## Films that contain rubidium: mean nearest-neighbour distance, work function, band gap and surface energy

The table covers 9 films that contain rubidium. Its columns give the mean nearest-neighbour distance, work function, band gap and surface energy, as calculated with PBEsol in GPAW.

| crystal | crystal structure | film | mean nearest-neighbour distance (Å) | work function (eV) | band gap (eV) | surface energy (J/m²) |
|---|---|---|---|---|---|---|
| Cs2Rb(010) | Fmmm | 15.1 Å | 5.0354 | 2.10 | 0.00 | 0.08 |
| RbMo3Te3(0001) | P6_3/m | 11.4 Å | 2.8117 | 4.29 | 0.00 | 0.80 |
| RbMnSb(100) | P4/nmm | 11.5 Å | 2.9259 | 2.54 | 0.00 | 0.41 |
| Rb2SbCl6(111) | Fm-3m | 17.5 Å | 2.7271 | 5.23 | 0.00 | 0.06 |
| Rb4PCl(100) | Pmn2_1 | 5.3 Å | 3.2203 | 1.78 | 0.00 | 0.12 |
| RbLi4La(11-20) | P6/mmm | 7.8 Å | 3.1888 | 2.71 | 0.00 | 0.29 |
| Rb2CaHfSe4(010) | C2/m | 6.1 Å | 2.7959 | 3.77 | 0.00 | 0.54 |
| Rb2Pd3Se4(010) | Fddd | 8.3 Å | 2.6398 | 4.41 | 0.00 | 0.78 |
| RbHfAgTe3(010) | P2_1/m | 6.3 Å | 2.8703 | 4.30 | 0.00 | 0.47 |

Among these crystals, the mean nearest-neighbour distance is largest for Cs2Rb(010) and smallest for Rb2Pd3Se4(010). The values are 5.0354 Å and 2.6398 Å. Most crystals with a larger mean nearest-neighbour distance show a smaller work function. RbHfAgTe3(010) goes against this tendency when set beside Rb2CaHfSe4(010). Its mean nearest-neighbour distance is larger (2.8703 Å against 2.7959 Å). Its work function is larger (4.30 eV against 3.77 eV). With a mean nearest-neighbour distance of 2.9259 Å, RbMnSb(100) is close to RbHfAgTe3(010) at 2.8703 Å. Yet the work function of RbMnSb(100) is 2.54 eV, against 4.30 eV for RbHfAgTe3(010).